**Calculated minimum direct gaps for crystals of space group Cm**

This table contains 14 crystals of space group Cm with their minimum direct gaps, calculated with r2SCAN in VASP 6.6.1. The column for mean atomic mass is computed from the formula alone.

| crystal | minimum direct gap (eV) | mean atomic mass (u) |
|---|---|---|
| Zn3Cd2Te3Se2 | 1.2 | 96.2 |
| GeAs2Te2S2 | 0.4 | 77.4 |
| Pb2TeS | 1.0 | 143.5 |
| AlGa3AsP3 | 1.9 | 50.5 |
| Pb2TeSe | 0.9 | 155.2 |
| Y2HfSiO7 | 5.3 | 45.1 |
| Sc2HfGeO7 | 5.2 | 41.2 |
| Ga4InP5 | 1.9 | 54.9 |
| TaNbN2 | 0.9 | 75.5 |
| Al2InAsP2 | 2.0 | 50.9 |
| MgCd7O8 | 0.5 | 58.7 |
| ZnHgS2 | 0.9 | 82.5 |
| TaNb3N4 | 0.8 | 64.5 |
| AlGa5N6 | 2.7 | 38.3 |

The data show a general tendency for minimum direct gap to fall as mean atomic mass rises. One exception: mean atomic mass is 96.2 u for Zn3Cd2Te3Se2 and 58.7 u for MgCd7O8, while minimum direct gap is 1.2 eV for Zn3Cd2Te3Se2 and 0.5 eV for MgCd7O8, so the minimum direct gap of Zn3Cd2Te3Se2 is larger despite its higher mean atomic mass.

Likewise, Pb2TeS (mean atomic mass 143.5 u, minimum direct gap 1.0 eV) and TaNb3N4 (mean atomic mass 64.5 u, minimum direct gap 0.8 eV) do not follow the tendency: Pb2TeS has the higher mean atomic mass, but its minimum direct gap is larger. Among the crystals listed, minimum direct gap is largest for Y2HfSiO7 and smallest for GeAs2Te2S2, with 5.3 eV and 0.4 eV respectively.